Lattice parameter c, Poisson's ratio and effective hole mass across a set of crystals of space group Pm

We start from 7 crystals of space group Pm. For each of them the table gives the lattice parameter c, Poisson's ratio and effective hole mass, calculated at the r2SCAN+D3(BJ) level with the unnamed code.

```
crystal     c (Å)  Poisson's ratio  hole mass (mₑ)
CdHg3O4      6.84           0.3920           1.079
Au2C2SN2O    6.60           0.3601           0.922
Th2SeS5      9.36           0.2904           1.213
ThSe2S       9.57           0.2892           1.239
Th2Se3S3     9.44           0.2764           1.129
Bi3SbSe4S2   9.90           0.2409           0.274
BiSb3Se4S2   9.84           0.2225           0.234
```

Of the crystals in the table, CdHg3O4 has the highest Poisson's ratio, 0.3920, and BiSb3Se4S2 has the lowest, 0.2225. Compare the Poisson's ratio with the lattice parameter c: where the first is higher, the second is usually smaller. The tendency does not hold for CdHg3O4 and Au2C2SN2O. The Poisson's ratio of CdHg3O4 is higher, 0.3920 against 0.3601, but its lattice parameter c, 6.84 Å, is larger than that of Au2C2SN2O, 6.60 Å.